Calculated refractive index, static permittivity and shear modulus for crystals that contain aluminium

This table holds the refractive index, static permittivity and shear modulus of 9 crystals that contain aluminium. The numbers come from PBEsol calculations run in the unnamed plane-wave code.

```
crystal     structure  long-wavelength refractive index  static relative permittivity  shear modulus (GPa)
Sc4AlInN6        C2/m                             3.033                         44.36                142.4
Al5B3N8            Pm                             2.209                         11.60                133.3
Sc2AlIn2N5         Cm                             2.930                         43.39                119.8
Al6AsN5          P31m                             2.425                         11.54                 93.1
Al3GaIn2N6         P1                             2.401                         10.57                 92.2
GaAlN2            R3m                             2.286                          9.40                 83.1
AlGaAg2O4        R-3m                             2.486                         11.10                 56.0
Al4GaP5           I-4                             2.955                         10.92                 46.9
AlGaCdSe4         I-4                             2.682                         10.21                 20.4
```

The shear modulus spans from 20.4 GPa for AlGaCdSe4 to 142.4 GPa for Sc4AlInN6. Compare the static permittivity and shear modulus columns. Mostly, where the static permittivity is higher, the shear modulus is higher too. Not all crystals follow it. AlGaAg2O4 has a higher static permittivity than Al3GaIn2N6, 11.10 versus 10.57. Its shear modulus, however, is lower: 56.0 GPa versus 92.2 GPa. Take the 6 crystals that contain nitrogen. On average, their shear modulus is 110.7 GPa. The other crystals average 41.1 GPa.